Calculated effective electron mass and band gap of crystals that contain hafnium

We calculated the effective electron mass and band gap of 6 crystals that contain hafnium with PBEsol+U in VASP 6.6.1 and give the results in the table. All structures used here come from an earlier relaxation with r2SCAN. The column for mean atomic mass is taken from the formula alone.

| crystal | electron mass (mₑ) | band gap (eV) | mean atomic mass (u) |
|---|---|---|---|
| HfSn3O8 (C222) | 0.3 | 2.5 | 55.2 |
| HfPbO3 (Amm2) | 0.3 | 2.6 | 86.7 |
| HfTiPb2O6 (Amm2) | 0.3 | 2.7 | 73.7 |
| Sr2HfTiO6 (Amm2) | 1.7 | 2.9 | 49.8 |
| Zr3HfO8 (C222) | 0.6 | 4.0 | 48.3 |
| HfSi3O8 (C222) | 2.0 | 4.7 | 32.6 |

The band gap ranges from 2.5 eV for HfSn3O8 up to 4.7 eV for HfSi3O8. As a tendency, the crystals with the larger effective electron masses are also those with the larger band gaps, with some exceptions. Sr2HfTiO6 and Zr3HfO8 go the other way. Although the effective electron mass of Sr2HfTiO6 is larger (1.7 mₑ versus 0.6 mₑ), its band gap of 2.9 eV is smaller than the 4.0 eV found for Zr3HfO8.